Calculated maximum atomic spin moment and distance to the site's neighbours of point defects in crystals that contain oxygen

For 11 point defects in crystals that contain oxygen, the maximum atomic spin moment and distance to the site's neighbours come from calculations with WC in SIESTA. The table collects them.

| crystal | crystal structure | defect | max. spin moment of an atom (μB) | mean distance to neighbours (Å) |
|---|---|---|---|---|
| HfTi3O8 | Cmmm | V-doped, cell of 24 atoms | 0.849 | 1.9303 |
| MgZnO2 | R-3m | N-doped, +2.4% biaxial strain in the (0001) plane, cell of 28 atoms | 0.564 | 2.1420 |
| SrNi4O8 | R-3m | 25% Co | 0.240 | 1.8793 |
| Ca2WMoO8 | C2 | 6.25% N | 0.629 | 1.8473 |
| SiO2 | C2 | Al-doped, cell of 24 atoms | 0.230 | 1.7619 |
| LuYTa2O8 | P2 | Ti-doped, cell of 24 atoms | 0.121 | 2.0287 |
| LaYNb2O8 | C2 | Ti-doped, cell of 24 atoms | 0.146 | 1.8725 |
| HfTi2SiO8 | Pm | 6.25% F | 0.299 | 2.1771 |
| Ta3VO10 | Pm | 5% N | 0.781 | 1.9861 |
| LiLaSO | P4/nmm | 12.5% Hf | 0.494 | 2.0522 |
| NaH3SO5 | Cc | 5% N | 0.827 | 1.0610 |

- V-doped HfTi3O8 has the largest maximum atomic spin moment in the table, 0.849 μB. Ti-doped LuYTa2O8 has the smallest, 0.121 μB.
- In this table, the distance to the site's neighbours and the maximum atomic spin moment show no clear relation.
- Compare SrNi4O8 with 25% Co (distance to the site's neighbours 1.8793 Å, maximum atomic spin moment 0.240 μB) with Ca2WMoO8 with 6.25% N (distance to the site's neighbours 1.8473 Å, maximum atomic spin moment 0.629 μB). The distances to the site's neighbours nearly match, the maximum atomic spin moments do not.